# Point defects in crystals that contain sulfur with their computed change in volume per atom, distance to the site's neighbours and substitution energy

This entry collects 18 point defects in crystals that contain sulfur. For each one, the change in volume per atom, distance to the site's neighbours and substitution energy were calculated with PBE+D3(BJ), and the runs were done in GPAW.

<table>
<tr><th>crystal</th><th>crystal structure</th><th>defect</th><th>change in volume (%)</th><th>mean distance to neighbours (Å)</th><th>substitution energy (eV)</th></tr>
<tr><td>WS2</td><td>P6_3/mmc</td><td>Ga-doped, +4.5% biaxial strain in the (0001) plane, cell of 24 atoms</td><td>-0.649</td><td>2.48</td><td>3.7</td></tr>
<tr><td>HfSeS</td><td>P2/m</td><td>Zr-doped, −3% biaxial strain in the (100) plane, cell of 24 atoms</td><td>-0.104</td><td>2.58</td><td>0.0</td></tr>
<tr><td>ZrHfSe2S2</td><td>Pm</td><td>Sb-doped, cell of 24 atoms</td><td>-0.482</td><td>2.91</td><td>2.5</td></tr>
<tr><td>Ga2SeS</td><td>P-6m2</td><td>Sb-doped, cell of 32 atoms</td><td>0.648</td><td>2.64</td><td>2.1</td></tr>
<tr><td>W3MoSe3S5</td><td>Cm</td><td>As-doped, cell of 24 atoms</td><td>-0.933</td><td>2.54</td><td>1.5</td></tr>
<tr><td>Sn2Se3S</td><td>P3m1</td><td>Sb-doped, cell of 24 atoms</td><td>0.098</td><td>2.76</td><td>0.7</td></tr>
<tr><td>Hf3SeS5</td><td>P3m1</td><td>Te-doped, cell of 36 atoms</td><td>2.047</td><td>2.86</td><td>1.5</td></tr>
<tr><td>MoTeS</td><td>P-3m1</td><td>As-doped, cell of 24 atoms</td><td>0.082</td><td>2.53</td><td>1.5</td></tr>
<tr><td>Mo2TeSe2S</td><td>P3m1</td><td>Sb-doped, +1.6% biaxial strain in the (0001) plane, cell of 24 atoms</td><td>-0.312</td><td>2.78</td><td>1.0</td></tr>
<tr><td>SnS2</td><td>CdI2 type</td><td>Hf-doped, −2.4% biaxial strain in the (0001) plane, cell of 27 atoms</td><td>0.208</td><td>2.55</td><td>-2.9</td></tr>
<tr><td>PtSeS</td><td>P-3m1</td><td>Br-doped, cell of 24 atoms</td><td>2.759</td><td>2.63</td><td>0.6</td></tr>
<tr><td>WMoTeS3</td><td>P3m1</td><td>V-doped, cell of 24 atoms</td><td>-0.459</td><td>2.50</td><td>0.1</td></tr>
<tr><td>ZrHfSeS3</td><td>P3m1</td><td>Cl-doped, cell of 24 atoms</td><td>-0.218</td><td>2.66</td><td>-0.8</td></tr>
<tr><td>TaWSe3S</td><td>P3m1</td><td>P-doped, cell of 24 atoms</td><td>0.000</td><td>2.45</td><td>2.0</td></tr>
<tr><td>VMoSe2S2</td><td>P-6m2</td><td>Cl-doped, cell of 24 atoms</td><td>0.765</td><td>2.44</td><td>-0.5</td></tr>
<tr><td>TaS2</td><td>CdI2 type</td><td>Se-doped, cell of 27 atoms</td><td>0.866</td><td>2.59</td><td>0.6</td></tr>
<tr><td>Al4TeSeS2</td><td>P3m1</td><td>I-doped, +1.5% biaxial strain in the (0001) plane, cell of 32 atoms</td><td>1.403</td><td>2.87</td><td>1.4</td></tr>
<tr><td>SnSeS</td><td>Cm</td><td>Al-doped, cell of 24 atoms</td><td>-4.444</td><td>2.50</td><td>-0.5</td></tr>
</table>

Of all entries, Ga-doped WS2 has the highest substitution energy (3.7 eV) and Hf-doped SnS2 has the lowest substitution energy (-2.9 eV). There is no clear trend linking the substitution energy to the distance to the site's neighbours in this set. Among these crystals, 3 contain tin. Their mean substitution energy is -0.9 eV, while the rest have a mean substitution energy of 1.1 eV. Defect energies are given for neutral defects, with atoms exchanged with the pure elements.